# Crystals that contain strontium: minimum direct gap, formation energy and density

Unnamed-code calculations at the PBEsol level gave the minimum direct gap, formation energy and density of 10 crystals that contain strontium shown in the table.

```json
[
  {"crystal": "Sr2ZnH6 (I4/mmm)", "minimum direct gap (eV)": 2.498, "formation energy (eV/atom)": -0.424, "density (g/cm³)": 4.058},
  {"crystal": "Sr2Ca2As2O (Imm2)", "minimum direct gap (eV)": 1.086, "formation energy (eV/atom)": -1.682, "density (g/cm³)": 4.079},
  {"crystal": "Sr2ZrPbO6 (Fm-3m)", "minimum direct gap (eV)": 2.782, "formation energy (eV/atom)": -2.509, "density (g/cm³)": 6.512},
  {"crystal": "SrCaO2 (P-3m1)", "minimum direct gap (eV)": 3.281, "formation energy (eV/atom)": -2.799, "density (g/cm³)": 4.423},
  {"crystal": "SrZr2PbO6 (P4/mmm)", "minimum direct gap (eV)": 3.104, "formation energy (eV/atom)": -2.903, "density (g/cm³)": 6.732},
  {"crystal": "SrHf2PbO6 (Imm2)", "minimum direct gap (eV)": 3.582, "formation energy (eV/atom)": -2.997, "density (g/cm³)": 9.103},
  {"crystal": "Sr2ZrTiO6 (Pmm2)", "minimum direct gap (eV)": 2.909, "formation energy (eV/atom)": -3.275, "density (g/cm³)": 5.193},
  {"crystal": "Sr2ZrTiO6 (Amm2)", "minimum direct gap (eV)": 3.136, "formation energy (eV/atom)": -3.276, "density (g/cm³)": 5.183},
  {"crystal": "Sr2ZrHfO6 (Fm-3m)", "minimum direct gap (eV)": 3.495, "formation energy (eV/atom)": -3.351, "density (g/cm³)": 6.432},
  {"crystal": "BaSrZr2O6 (Amm2)", "minimum direct gap (eV)": 3.506, "formation energy (eV/atom)": -3.353, "density (g/cm³)": 5.817}
]
```

For most crystals in the table, a higher formation energy corresponds to a smaller minimum direct gap. One exception is SrCaO2. Its formation energy is higher than that of Sr2ZrTiO6 (Pmm2) (−2.799 eV/atom against −3.275 eV/atom), but its minimum direct gap, 3.281 eV, is larger than that of Sr2ZrTiO6 (Pmm2), 2.909 eV. The minimum direct gap ranges from 1.086 eV for Sr2Ca2As2O to 3.582 eV for SrHf2PbO6.

The calculations say nothing about whether all of these crystals can be made, and some of them exist only on paper.